**Calculated maximum shift of a host atom and density of states near the Fermi level of point defects in crystals that contain germanium**

Here is what I got for 12 point defects in crystals that contain germanium. The table lists their maximum shift of a host atom and density of states near the Fermi level, all calculated with r2SCAN in VASP.

```
crystal,crystal structure,defect,max. shift of a host atom (Å),DOS within 0.4 eV of the Fermi level (states/eV per atom)
GeSb2Te4,R-3m,"Ge-on-Sb antisite, cell of 28 atoms",0.24,0.398
Ge2PbC3,P3m1,"Pb-on-Ge antisite (site 2 of 2), cell of 24 atoms",0.17,0.124
Si7GeSn2,R3m,"Ge-on-Sn antisite (next to 1 Ge and 3 Si), cell of 30 atoms",0.14,0.056
Li2CdGe,Heusler,"Li vacancy, cell of 31 atoms",0.44,0.283
MnAlGe,P4/nmm,"Al-on-Ge antisite, cell of 24 atoms",0.04,0.345
Ti3Co3Si2Ge,P-62m,"Ti vacancy, cell of 26 atoms",0.39,0.657
Si5GeC4,Cm,"Cu interstitial, cell of 31 atoms",0.46,0.066
Si2Ge3Sn,P3m1,"Ge-on-Sn antisite, cell of 24 atoms",0.14,0.042
Ti2Ag2SiGe,Pmn2_1,"Ti vacancy (7-fold site), cell of 23 atoms",0.13,0.629
Si4GeC,Imm2,"C vacancy, cell of 29 atoms",0.19,0.164
PdPt7Si7Ge,Pm,"Ge-on-Pt antisite (site 3 of 5), cell of 32 atoms",0.30,0.269
Si2GeC,R3m,"Si vacancy (4-fold site), cell of 27 atoms",0.43,0.076
```

I get the largest maximum shift of a host atom for the Cu interstitial in Si5GeC4, 0.46 Å, and the smallest maximum shift of a host atom for the Al-on-Ge antisite in MnAlGe, 0.04 Å. For these entries the density of states near the Fermi level and the maximum shift of a host atom look unrelated, at least without a clear trend one way or the other.